Each row holds one of 8 crystals of space group P31m that contain phosphorus. The columns give lattice parameter a, formation energy and Young's modulus. The values come from calculations with r2SCAN in the unnamed code.

```
crystal,a (Å),formation energy (eV/atom),Young's modulus (GPa)
Al3In3SbAs3P2,7.20,-0.4462,89.4
Al6Sb3As2P,7.19,-0.4048,94.2
Al6Sb3AsP2,7.15,-0.4086,96.3
AlGa2In3As3P3,7.05,-0.4015,96.0
AlGa2In3P6,6.94,-0.4435,105.9
Ga6P5N,6.46,-0.4666,154.7
GaIn2B3P3N3,5.72,-0.3318,231.3
Ga6PN5,5.70,-0.5145,245.7
```

Crystals with a larger lattice parameter a mostly have a lower Young's modulus. The rule has exceptions. One exception is Al6Sb3AsP2. Its lattice parameter a of 7.15 Å exceeds the 7.05 Å of AlGa2In3As3P3. Its Young's modulus, 96.3 GPa, is nevertheless higher than the 96.0 GPa of AlGa2In3As3P3. At 245.7 GPa, Ga6PN5 has the highest Young's modulus in the table. At the other end stands Al3In3SbAs3P2, with 89.4 GPa. Averaged over the 5 crystals that contain aluminium, the Young's modulus is 96.4 GPa. Averaged over the others, it is 210.6 GPa.